## Crystals of space group Pmm2, volume per atom, maximum zone-centre phonon frequency without LO shift, formation energy and band gap

For 15 crystals of space group Pmm2, the table gives the volume per atom, maximum zone-centre phonon frequency without LO shift, formation energy and band gap as calculated with LDA in VASP 6.6.1.

| crystal | volume per atom (Å³) | max. phonon at Γ, no LO shift (cm⁻¹) | formation energy (eV/atom) | band gap (eV) |
|---|---|---|---|---|
| SrZr2PbO6 | 14.0 | 762 | −3.25 | 3.405 |
| CaZr2PbO6 | 13.9 | 774 | −3.21 | 3.267 |
| BaSrZrTiO6 | 13.1 | 806 | −3.61 | 2.400 |
| NaLaTi2O6 | 11.3 | 800 | −3.46 | 1.932 |
| Zr2SnPbO6 | 14.0 | 729 | −2.81 | 1.490 |
| Al4AsP3 | 20.7 | 439 | −0.57 | 1.194 |
| SrTiSeO2 | 16.7 | 762 | −2.61 | 1.038 |
| Al6Sb2As3P | 24.0 | 409 | −0.34 | 0.755 |
| TiTaSi2 | 14.8 | 428 | −0.46 | 0.000 |
| HfMoSi2 | 15.5 | 400 | −0.40 | 0.000 |
| TiMoSi2 | 14.1 | 440 | −0.46 | 0.000 |
| In6Sb2As3P | 29.0 | 293 | −0.14 | 0.000 |
| WMoN2 | 9.9 | 591 | −0.65 | 0.000 |
| CdHgTeSe | 30.5 | 180 | −0.29 | 0.000 |
| ZrMoSi2 | 15.8 | 406 | −0.41 | 0.000 |

- In the table, BaSrZrTiO6 has the highest maximum zone-centre phonon frequency without LO shift, at 806 cm⁻¹, and CdHgTeSe has the lowest maximum zone-centre phonon frequency without LO shift, at 180 cm⁻¹.
- In most cases, a crystal whose formation energy is higher has a lower maximum zone-centre phonon frequency without LO shift.
- Compare CaZr2PbO6 with SrZr2PbO6: the formation energy is −3.21 eV/atom and −3.25 eV/atom, so CaZr2PbO6 has the higher formation energy. The maximum zone-centre phonon frequency without LO shift of CaZr2PbO6 (774 cm⁻¹) is nevertheless higher than that of SrZr2PbO6 (762 cm⁻¹).